# Calculated band gap, ionisation energy and electron affinity for films with (010) faces

The band gap, ionisation energy and electron affinity given below for 7 films with (010) faces come from calculations with BLYP in SIESTA. Before the calculations, the structures were relaxed with a different method, PBE.

| crystal | crystal structure | film | band gap (eV) | ionisation energy (eV) | electron affinity (eV) |
|---|---|---|---|---|---|
| TiGeO4(010) | Cmmm | 13.0 Å | 1.3 | 7.4 | 6.1 |
| Sc2GeTe3Se(010) | Imm2 | 8.8 Å | 0.5 | 4.2 | 3.7 |
| MgV2O6(010) | C2/m | 3.5 Å | 2.4 | 7.0 | 4.7 |
| YTaO4(010) | C2/c | 11.1 Å | 3.7 | 6.7 | 3.1 |
| Li2ZrO3(010) | C2/c | 9.1 Å | 3.0 | 5.1 | 2.1 |
| AlGaIn2N4(010) | Cm | 5.0 Å | 0.7 | 4.9 | 4.3 |
| YSc4N5(010) | Immm | 9.2 Å | 0.2 | 2.9 | 2.7 |

TiGeO4(010) stands out with the highest ionisation energy, 7.4 eV, whereas the lowest value, 2.9 eV, is found for YSc4N5(010). As a rule, though not in every case, the crystals with a higher ionisation energy are also those with a larger band gap. TiGeO4(010) and YTaO4(010) run against this tendency. Although the ionisation energy of TiGeO4(010) is higher, 7.4 eV as against 6.7 eV, its band gap (1.3 eV) is smaller than that of YTaO4(010) (3.7 eV). Taken as a group, the 4 crystals that contain oxygen average 6.5 eV in ionisation energy, against 4.0 eV for all other entries.